**Density and volume per atom of crystals that contain silicon: calculated values**

The table lists the density and volume per atom of 7 crystals that contain silicon, which I calculated with LDA in CP2K. The mean atomic mass is taken from the formula and is not an output of the calculations.

\begin{tabular}{lrrr}
\hline
crystal & density (g/cm³) & mean atomic mass (u) & volume per atom (Å³) \\
\hline
Si3Ge4Sn3 (R3m) & 4.995 & 73.09 & 24.298 \\
SiSn2C (R3m) & 6.051 & 69.38 & 19.040 \\
Si4Ge4PbC (Imm2) & 5.261 & 62.21 & 19.635 \\
Si2GeSn (Pmm2) & 4.456 & 61.88 & 23.061 \\
Mg4SiPb (P4/mmm) & 3.942 & 55.42 & 23.345 \\
Si7GeSn2 (Imm2) & 3.804 & 50.66 & 22.114 \\
Si7Ge (Pm) & 2.822 & 33.65 & 19.801 \\
\hline
\end{tabular}

Crystals with a higher mean atomic mass mostly have a higher density as well. One exception is Si3Ge4Sn3: its mean atomic mass is higher than that of SiSn2C (73.09 u against 69.38 u), yet its density is lower (4.995 g/cm³ against 6.051 g/cm³). More room per atom explains why Si3Ge4Sn3 is less dense than SiSn2C. Its volume per atom of 24.298 Å³, against 19.040 Å³, more than makes up for its heavier atoms. The highest density I found is that of SiSn2C (6.051 g/cm³). The lowest density is that of Si7Ge (2.822 g/cm³).

Volumes from LDA are usually a little smaller than measured, and the densities a little higher as a result.